Results for crystals of space group Imm2: formation energy, band gap and effective hole mass

For 11 crystals of space group Imm2, I calculated the formation energy, band gap and effective hole mass with PBEsol as implemented in SIESTA. The results are collected in the following table.

| crystal | formation energy (eV/atom) | band gap (eV) | hole mass (mₑ) |
|---|---|---|---|
| AlGaTlP3 | −0.2145 | 0.971 | 0.180 |
| Si3SnO8 | −2.4565 | 3.119 | 1.349 |
| Ga2In3As2P3 | −0.2410 | 0.408 | 0.088 |
| Mg2Sn3O5 | −1.7211 | 1.196 | 0.697 |
| AlGa2As2P | −0.3940 | 1.279 | 0.169 |
| Be2HgTe2Se | −0.2291 | 1.159 | 0.245 |
| Be4CdTe4S | −0.3333 | 2.267 | 0.287 |
| MgZn6CdO8 | −1.5979 | 0.979 | 0.572 |
| Y2Sc2Ga3N7 | −1.3226 | 0.922 | 0.439 |
| Si4SnC5 | 0.0171 | 0.751 | 0.561 |
| Hf2SiSnO8 | −2.8188 | 2.347 | 1.661 |

I obtain the largest effective hole mass for Hf2SiSnO8, with 1.661 mₑ, and the smallest for Ga2In3As2P3, with 0.088 mₑ. Looking at the formation energies and effective hole masses together, a higher formation energy is mostly accompanied by a smaller effective hole mass. For Si4SnC5 and AlGa2As2P, the trend is reversed: Si4SnC5 has the higher formation energy of the two (0.0171 eV/atom and −0.3940 eV/atom), but the effective hole mass of Si4SnC5 (0.561 mₑ) is larger than that of AlGa2As2P (0.169 mₑ). Averaged over the 3 crystals that contain silicon, the effective hole mass is 1.190 mₑ. For the remaining crystals, the mean is 0.335 mₑ.

The band gaps reported here were calculated with PBEsol, which usually underestimates them compared with measurement.